Using UPET with PET-OMat-S, the Poisson's ratio and longitudinal speed of sound were computed for 14 crystals of four elements. The table below summarises the results.

```
crystal	structure	Poisson's ratio	longitudinal speed of sound (km/s)
In4B4Sb5As3	Pmm2	0.3589	3.81
Cs2Rb2Au7Sn2	R3m	0.3539	2.39
Hg3TeSeS	Imm2	0.3426	2.83
MgMnZnN3	Cc	0.3263	6.87
MnNi4Pd2Pt	P4mm	0.3039	4.86
TaNb3Bi2As2	Pmm2	0.2967	4.59
HfVW2Si4	Pm	0.2924	5.55
ScAl3In2N6	P31m	0.2886	7.29
TaMnAlRh	F-43m	0.2636	5.85
AlGa2TlP4	Pm	0.2555	5.17
HfTiV2Si4	Pm	0.2508	6.69
LuYMgAl	F-43m	0.2399	4.28
Ti2VCN2	P-3m1	0.2297	9.68
TiTaVC3	I4mm	0.2264	7.82
```

A lower longitudinal speed of sound was usually found in the crystals whose Poisson's ratio was higher. This tendency did not hold for MgMnZnN3 and LuYMgAl. Although MgMnZnN3 had the higher Poisson's ratio (0.3263 against 0.2399), its longitudinal speed of sound of 6.87 km/s was higher than the 4.28 km/s of LuYMgAl.